**Data memo: substitution energy and maximum gap near the Fermi level of tin-doped crystals**

This table collects substitution energy and maximum gap near the Fermi level for 10 tin-doped crystals, all obtained from PBEsol calculations in Quantum ESPRESSO 7.5.

```
crystal     crystal structure                             defect  substitution energy (eV)  max. gap near the Fermi level (eV)
Al2Ga3N5                   Cm         Sn-doped, cell of 30 atoms                     4.865                                 2.0
Ga5InAs3P3                 Pm         Sn-doped, cell of 24 atoms                     1.651                                 0.2
SiGe              zinc blende         Sn-doped, cell of 32 atoms                     0.269                                 0.5
Sb2S3                       –  Sn-doped, sheet, cell of 30 atoms                     0.147                                 0.8
KNaTaNbO6                Pmmm         Sn-doped, cell of 40 atoms                     5.692                                 1.9
Sc5InN6                  P2/m         Sn-doped, cell of 24 atoms                     5.053                                 0.9
NaLiGeTeO6                 R3         Sn-doped, cell of 40 atoms                     0.445                                 2.9
MgZn5O6                    Cm         Sn-doped, cell of 36 atoms                     1.363                                 1.2
ScAuO2                   R-3m         Sn-doped, cell of 28 atoms                     6.501                                 0.9
GaP               zinc blende         Sn-doped, cell of 32 atoms                     2.099                                 1.0
```

The extremes of maximum gap near the Fermi level are 2.9 eV for Sn-doped NaLiGeTeO6 and 0.2 eV for Sn-doped Ga5InAs3P3. The data give no clear link between the maximum gap near the Fermi level and the substitution energy. Mean maximum gap near the Fermi level: 1.7 eV for the 4 crystals that contain oxygen, 0.9 eV for the rest.

The defects are neutral. Their energies are for atoms exchanged with the pure elements.